This table lists the Fermi velocity, minimum optical phonon frequency, elastic constant C44 and lattice parameter a of 6 crystals with the antifluorite structure. The values were calculated with LDA in VASP 6.6.1.

```
crystal  mean Fermi velocity (×10⁵ m/s)  min. optical phonon at Γ (cm⁻¹)  C44 (GPa)  a (Å)
Ga2Au                             11.25                           149.02      28.05   6.03
Zn2Si                             10.21                           135.72      29.66   5.76
In2Au                             11.48                           120.57      26.04   6.47
Cd2Si                              9.64                           105.71      18.77   6.31
Cd2Ge                              9.73                            99.67      12.21   6.41
In2Cd                             13.35                            93.10       7.14   6.73
```

- In most cases, a higher elastic constant C44 goes with a higher minimum optical phonon frequency.
- Comparing Zn2Si and Ga2Au shows an exception. The elastic constant C44 is higher for Zn2Si (29.66 GPa) than for Ga2Au (28.05 GPa). The minimum optical phonon frequency, however, is lower for Zn2Si (135.72 cm⁻¹) than for Ga2Au (149.02 cm⁻¹).
- Of all crystals in the table, Zn2Si has the highest elastic constant C44, at 29.66 GPa. In2Cd has the lowest elastic constant C44, at 7.14 GPa.
- A mean elastic constant C44 of 12.71 GPa is found for the 3 crystals that contain cadmium. The remaining crystals give a mean of 27.92 GPa.